### Data brief: maximum shift of a host atom and outward shift of the neighbours of point defects in crystals that contain arsenic

This brief covers 16 point defects in crystals that contain arsenic. For each, it gives maximum shift of a host atom and outward shift of the neighbours. The values come from PBE calculations run in the unnamed plane-wave code.

```
crystal       crystal structure                                                      defect  max. shift of a host atom (Å)  mean outward shift of neighbours (Å)
Mg2Sn2As3                   R3m           Mg-on-Sn antisite (6-fold site), cell of 28 atoms                          0.178                                -0.046
Sn4As3P                   Pm-3m          As-on-Sn antisite (next to 6 As), cell of 32 atoms                          0.160                                -0.074
GaIn2As3                     Cm                  In vacancy (site 3 of 4), cell of 35 atoms                          0.454                                -0.307
GaAs                zinc blende                         Ga-on-As antisite, cell of 54 atoms                          0.013                                -0.013
GaB6As                       C2           As-on-Ga antisite (site 1 of 2), cell of 32 atoms                          0.478                                 0.018
Ga4In3Sb4As3                R3m          In-on-As antisite (next to 4 Ga), cell of 42 atoms                          0.157                                 0.106
Al7As5P2                    R3m                  Al vacancy (site 4 of 7), cell of 55 atoms                          0.028                                -0.011
Ga6AsP5                      Cm                  Ga vacancy (site 3 of 6), cell of 35 atoms                          0.565                                 0.017
GaIn2SbAs2                 P3m1        Ga vacancy (next to 1 As and 3 Sb), cell of 47 atoms                          0.399                                -0.313
MnCuAs                     Pnma                         As-on-Cu antisite, cell of 24 atoms                          0.782                                -0.013
Al5As3P2                    R3m                  Al vacancy (site 3 of 5), cell of 69 atoms                          0.177                                 0.038
Ca2Mg4AsN3                   Cm                                As vacancy, cell of 49 atoms                          0.618                                -0.079
GaInAsP                      Cm  P-on-As antisite (next to 1 Ga and 3 In), cell of 36 atoms                          0.070                                -0.065
Cd3As2                 P4_2/nmc                  Cd vacancy (site 2 of 3), cell of 39 atoms                          0.518                                 0.007
Al3As2P                    P3m1                  As vacancy (site 2 of 2), cell of 53 atoms                          0.274                                -0.209
AlIn5SbAs3P2                 P1         P vacancy (next to 1 Al and 3 In), cell of 35 atoms                          0.491                                -0.125
```

Knowing the maximum shift of a host atom of a crystal here says little about its outward shift of the neighbours.